### Calculated gap between filled and empty levels and maximum atomic spin moment of point defects in crystals that contain nitrogen

The following table gathers 9 point defects in crystals that contain nitrogen, together with their gap between filled and empty levels and maximum atomic spin moment as calculated at the PBEsol level in the unnamed code.

| crystal | crystal structure | defect | gap between filled and empty levels (eV) | max. spin moment of an atom (μB) |
|---|---|---|---|---|
| Li4HN | I4_1/a | Si-doped, cell of 60 atoms | 0.28 | 0.21 |
| LiH3C3N3ClO3 | R3m | Se-doped, cell of 56 atoms | 0.22 | 0.41 |
| AlN | wurtzite | 2.78% C | 0.16 | 0.32 |
| Li2PNO2 | Cmc2_1 | Si-doped, cell of 36 atoms | 0.02 | 0.20 |
| Ga3AlN4 | P3m1 | Cd-doped, +3% biaxial strain in the (0001) plane, cell of 32 atoms | 0.00 | 0.14 |
| Si3Ge3N8 | C2 | Ge vacancy (site 2 of 2), cell of 27 atoms | 0.00 | 0.43 |
| Li2MnN2 | P-3m1 | C-doped, cell of 45 atoms | 0.00 | 2.46 |
| Mg3WN4 | Pmn2_1 | Ta-doped, cell of 32 atoms | 0.00 | 0.14 |
| AlGaPN | Pmn2_1 | 12.5% Mn | 0.00 | 2.88 |

If you compare the maximum atomic spin moment with the gap between filled and empty levels, you will not find a consistent pattern in this table.